For 10 point defects in crystals that contain carbon, the table reports change in volume per atom, maximum gap near the Fermi level and distance to the site's neighbours as obtained from calculations with GFN1-xTB. These calculations were carried out in tblite 0.8.0.

```
crystal  crystal structure                                                                 defect  change in volume (%)  max. gap near the Fermi level (eV)  mean distance to neighbours (Å)
Si7SnC8                R3m                                                                12.5% B                   2.4                                 0.4                           2.0473
SiGe5C6               P31m                                                                 20% Al                   1.3                                 0.5                           2.0745
SiC5                  P3m1  Al-doped, +0.75% biaxial strain in the (0001) plane, cell of 54 atoms                   1.7                                 1.4                           1.8935
Si5SnC6                 Cm                                             Al-doped, cell of 48 atoms                   0.2                                 1.8                           2.1038
Si4SnC5                R3m                                             In-doped, cell of 40 atoms                   0.5                                 1.8                           2.1707
Si3C5                P-43m                                              B-doped, cell of 32 atoms                  -2.9                                 1.9                           1.7511
SiC                 P6_3mc    P-doped, +1.2% biaxial strain in the (0001) plane, cell of 32 atoms                  -0.3                                 2.3                           1.8808
Ge3C5                P-43m                                             Si-doped, cell of 64 atoms                  -0.3                                 2.4                           1.9195
GeC7                 P-43m                                             Si-doped, cell of 64 atoms                  -0.3                                 4.5                           1.7767
C                   I4/mmm                                              B-doped, cell of 32 atoms                   0.9                                 5.5                           1.5936
```

Crystals with a larger maximum gap near the Fermi level tend to have a smaller distance to the site's neighbours. A counterexample is found in In-doped Si4SnC5 and Si7SnC8 with 12.5% B. With 1.8 eV against 0.4 eV, In-doped Si4SnC5 has the larger maximum gap near the Fermi level. With 2.1707 Å against 2.0473 Å, its distance to the site's neighbours is still larger than that of Si7SnC8 with 12.5% B. The 3 crystals that contain tin have a mean distance to the site's neighbours of 2.1073 Å. The remaining crystals average 1.8414 Å.